### Computed band gaps of crystals that contain germanium

Listed below are the band gaps of 11 crystals that contain germanium. The values were calculated with VASP 6.6.1 at the HSE06 level. All calculations were carried out on structures previously relaxed with r2SCAN. The mean atomic mass column is determined by the formula of each crystal, not by the calculations.

| crystal | structure | band gap (eV) | mean atomic mass (u) |
|---|---|---|---|
| Si3Ge12Sn | Pm | 0.6 | 67.16 |
| CdGeAs2 | Aem2 | 0.0 | 83.72 |
| SiGeSn2Te8 | Pmmm | 0.0 | 113.24 |
| Si5Ge6Sn | Cm | 0.8 | 57.91 |
| Si3Ge11Sn2 | Pm | 0.4 | 70.04 |
| GeBi2Te2S2 | Imm2 | 0.0 | 115.70 |
| CdAu2GeTe4 | Amm2 | 0.0 | 136.17 |
| Si3GeO8 | P3 | 6.7 | 23.74 |
| GeC7 | Cm | 2.5 | 19.59 |
| MgHgGe2As4 | I-4 | 0.7 | 83.73 |
| Ni2SiGe | P2_1 | 0.0 | 54.53 |

As a general tendency, crystals whose band gap is larger have a lower mean atomic mass. One counterexample is found in MgHgGe2As4, whose band gap is larger than that of Ni2SiGe (0.7 eV against 0.0 eV) while its mean atomic mass is higher (83.73 u against 54.53 u).